For 10 crystals that contain indium, we calculated the densities of states near the Fermi level with PBE, using VASP 6.6.1, and collect the results in the following table. We did not relax the structures again. They had already been relaxed with PBEsol. The mean atomic mass is given for reference. It depends only on the formula and was not computed.

| crystal | DOS within 0.2 eV of the Fermi level (states/eV per atom) | mean atomic mass (u) |
|---|---|---|
| ScTiInC (P-6m2) | 0.618 | 54.9 |
| In2Sn (C2/m) | 0.501 | 116.1 |
| ScVInC (P-6m2) | 0.491 | 55.7 |
| AlIn2Sb2N (I-4m2) | 0.337 | 85.7 |
| In4CN3 (Pm-3m) | 0.327 | 64.2 |
| AlInTeC (R3m) | 0.271 | 70.4 |
| AlInBiP (R3m) | 0.232 | 95.4 |
| InGeBiSe4 (I-4m2) | 0.201 | 101.8 |
| InAgB2C2 (P-3m1) | 0.185 | 44.7 |
| InBAsP (P3m1) | 0.067 | 57.9 |

Of all entries, ScTiInC shows the highest density of states near the Fermi level, at 0.618 states/eV per atom, while InBAsP shows the lowest density of states near the Fermi level, at 0.067 states/eV per atom. No clear trend links the mean atomic mass to the density of states near the Fermi level in this table.